Change in volume per atom, substitution energy and distance to the site's neighbours of antimony-doped crystals

The change in volume per atom, substitution energy and distance to the site's neighbours shown here were calculated for 11 antimony-doped crystals with UPET at the PET-MAD-S 1.6 level.

```
crystal     crystal structure                                                              defect  change in volume (%)  substitution energy (eV)  mean distance to neighbours (Å)
SiGe3Sn2                 P3m1                                          Sb-doped, cell of 24 atoms                  2.30                      0.42                            2.741
GaInAsP                    Pm                                          Sb-doped, cell of 24 atoms                  1.86                      0.55                            2.694
NiPt5SiGe3               Amm2                                          Sb-doped, cell of 30 atoms                  1.73                      0.60                            2.657
SiGe                       P1                                          Sb-doped, cell of 48 atoms                  1.06                      0.73                            2.579
Cu                        fcc                                          Sb-doped, cell of 27 atoms                  3.85                      0.81                            2.632
TiTaSi2                  Immm                                          Sb-doped, cell of 32 atoms                  2.79                      0.82                            2.983
AlCo2Si2                P-3m1                                          Sb-doped, cell of 45 atoms                  1.83                      1.84                            2.663
MoP                   WC type  Sb-doped, +2% biaxial strain in the (0001) plane, cell of 36 atoms                  1.12                      2.53                            2.628
Si4SnC5                  P3m1                                          Sb-doped, cell of 40 atoms                  2.13                      3.17                            2.089
Hf2Sn2TeS7                 Cm                                          Sb-doped, cell of 24 atoms                  0.95                      4.49                            2.610
C                     diamond                                          Sb-doped, cell of 32 atoms                  9.73                     11.90                            1.904
```

A higher substitution energy tends to come with a smaller distance to the site's neighbours. Sb-doped TiTaSi2 and Sb-doped NiPt5SiGe3 go against this. Sb-doped TiTaSi2 has the higher substitution energy (0.82 eV against 0.60 eV), yet its distance to the site's neighbours, 2.983 Å, is larger than that of Sb-doped NiPt5SiGe3, 2.657 Å. Sb-doped C and Sb-doped SiGe3Sn2 mark the two ends of the range in substitution energy, with 11.90 eV and 0.42 eV.

Defect energies are given for neutral defects, with atoms exchanged with the pure elements.